## Films that contain lithium: electron affinity, minimum direct gap and surface energy

Below are the calculated electron affinity, minimum direct gap and surface energy of 7 films that contain lithium. All values were obtained with r2SCAN+D3(BJ)-ATM in the unnamed code.

```json
[
  {"crystal": "Li2TiF6(001)", "crystal structure": "P4_2/mnm", "film": "13.6 Å", "electron affinity (eV)": 3.7, "minimum direct gap (eV)": 5.17, "surface energy (J/m²)": 0.4},
  {"crystal": "Na5LiC6(010)", "crystal structure": "Imm2", "film": "12.1 Å", "electron affinity (eV)": 1.2, "minimum direct gap (eV)": 3.73, "surface energy (J/m²)": 0.5},
  {"crystal": "Li2MgZrO4(100)", "crystal structure": "I-4m2", "film": "8.4 Å", "electron affinity (eV)": 1.2, "minimum direct gap (eV)": 4.35, "surface energy (J/m²)": 1.2},
  {"crystal": "Li2TaNbO6(11-20)", "crystal structure": "R-3", "film": "10.3 Å", "electron affinity (eV)": 3.6, "minimum direct gap (eV)": 3.69, "surface energy (J/m²)": 1.3},
  {"crystal": "LiTaO3(11-20)", "crystal structure": "R3c", "film": "7.8 Å", "electron affinity (eV)": 3.8, "minimum direct gap (eV)": 3.60, "surface energy (J/m²)": 1.7},
  {"crystal": "Li2O(311)", "crystal structure": "antifluorite", "film": "9.7 Å", "electron affinity (eV)": 1.3, "minimum direct gap (eV)": 3.20, "surface energy (J/m²)": 1.9},
  {"crystal": "Na2LiRh3O6(010)", "crystal structure": "C2/m", "film": "14.1 Å", "electron affinity (eV)": 3.4, "minimum direct gap (eV)": 0.24, "surface energy (J/m²)": 2.2}
]
```

The surface energy ranges from 0.4 J/m² for Li2TiF6(001) to 2.2 J/m² for Na2LiRh3O6(010). As a rule, though with exceptions, the crystals with a higher surface energy have a smaller minimum direct gap. The tendency does not hold for Li2MgZrO4(100) and Na5LiC6(010). Although Li2MgZrO4(100) has the higher surface energy, 1.2 J/m² compared with 0.5 J/m², its minimum direct gap of 4.35 eV is larger than the 3.73 eV of Na5LiC6(010).